This table gathers 16 crystals of the Cu3Au type and gives the density and lattice parameter a of each, as SCAN predicts them in VASP 6.6.1.

\begin{tabular}{lrr}
\hline
crystal & density (g/cm³) & a (Å) \\
\hline
Ni3Si & 8.3 & 3.45 \\
Cu3Au & 12.6 & 3.71 \\
Rh3Ru & 12.7 & 3.77 \\
NiPt3 & 19.4 & 3.81 \\
NiMo3 & 10.1 & 3.84 \\
TiGa3 & 7.0 & 3.94 \\
Ag3Rh & 11.0 & 4.01 \\
MgAu3 & 15.3 & 4.06 \\
Nb3Sn & 8.8 & 4.22 \\
YGa3 & 6.5 & 4.23 \\
CaSn3 & 6.3 & 4.72 \\
HgSb3 & 8.9 & 4.73 \\
SrPb3 & 9.5 & 4.98 \\
K3Sr & 1.2 & 6.53 \\
Rb3Sr & 1.8 & 6.86 \\
Cs3Sr & 2.1 & 7.23 \\
\hline
\end{tabular}

The density ranges from 1.2 g/cm³ for K3Sr up to 19.4 g/cm³ for NiPt3. The table shows an opposing tendency: a higher density usually goes with a smaller lattice parameter a. Compare MgAu3 with Ni3Si. The density is higher for MgAu3, 15.3 g/cm³ against 8.3 g/cm³, and still the lattice parameter a of MgAu3 is larger: 4.06 Å against 3.45 Å.